Band gap and formation energy across crystals of space group Pmn2_1

The table below lists the band gap and formation energy of 9 crystals of space group Pmn2_1, calculated with rev-vdW-DF2 in Quantum ESPRESSO 7.5. The mean atomic mass in the table is not a calculated result. It follows directly from the formula. Calculations of this type leave open whether every one of these crystals can be made, and some have only ever existed on paper.

```
crystal    mean atomic mass (u)  band gap (eV)  formation energy (eV/atom)
MgPbF4                     51.2          4.518                       −2.91
SiSnSe2F2                  57.1          1.175                       −1.31
SiSnTe2F2                  73.3          0.497                       −1.21
Sn2PF                      71.8          0.485                       −0.83
ZrWSe4                     98.5          0.000                       −0.77
GePbPBr                    97.7          0.483                       −0.43
ZnSnTe2                   109.8          0.293                       −0.19
CdSe4S                     76.7          0.454                        0.01
WSnTe4                    135.5          0.000                        0.01
```

- Crystals with a higher mean atomic mass mostly have a smaller band gap.
- SiSnTe2F2 and Sn2PF go against this: SiSnTe2F2 has a mean atomic mass of 73.3 u and Sn2PF one of 71.8 u, but the band gap is 0.497 eV for SiSnTe2F2 and 0.485 eV for Sn2PF, so that of SiSnTe2F2 is larger.
- The 4 crystals that contain fluorine have a mean band gap of 1.669 eV, the others one of 0.246 eV.